Below are maximum atomic spin moment and density of states near the Fermi level of 16 films that contain silicon. All values come from r2SCAN calculations run in the unnamed plane-wave code. These calculations use structures previously relaxed with PBEsol.

```
crystal              crystal structure                     film  max. spin moment of an atom (μB)  DOS within 0.2 eV of the Fermi level (states/eV per atom)
Co3PdRu3Si3Ge2(100)                  –  14 Å, Pd at the surface                             1.661                                                       0.36
FeNi3Si4(001)                        –   9 Å, Fe at the surface                             1.583                                                       0.38
Mn2FeCuPd2Si2(110)                   –   8 Å, Cu at the surface                             4.055                                                       0.40
MnCoRhSi(110)                        –   8 Å, Rh at the surface                             3.815                                                       0.41
Co3Ru3Si3Ge2Sn(100)                  –  14 Å, Sn at the surface                             1.012                                                       0.42
Co2Pd4Si3(010)                    Amm2                   20.6 Å                             1.347                                                       0.45
MnCo2Si(110)                   Heusler                    7.9 Å                             3.595                                                       0.47
Co3Ru3Si3Ge2Pb(100)                  –  14 Å, Pb at the surface                             1.005                                                       0.47
ZrTiCoSi2(100)                   I-4m2                    5.6 Å                             1.210                                                       0.49
MnSi(001)                        P2_13                    6.7 Å                             3.058                                                       0.54
FeMoSi2(100)                      P2_1                    9.3 Å                             2.221                                                       0.56
MnFePdSi(110)                    F-43m                    4.1 Å                             3.794                                                       0.58
ThFe2Si2(100)                   I4/mmm                    4.0 Å                             1.622                                                       0.58
Fe2Si(001)                      I4/mmm                    4.4 Å                             2.431                                                       0.68
Co2Si(100)                        Pnma                    9.6 Å                             1.911                                                       0.68
MnFeCoSi(110)                        –   8 Å, Fe at the surface                             3.281                                                       0.75
```

The maximum atomic spin moment ranges from 1.005 μB for Co3Ru3Si3Ge2Pb(100) to 4.055 μB for Mn2FeCuPd2Si2(110). No clear link between the density of states near the Fermi level and the maximum atomic spin moment is visible here. The 6 crystals that contain manganese have a mean maximum atomic spin moment of 3.600 μB. The others average 1.600 μB.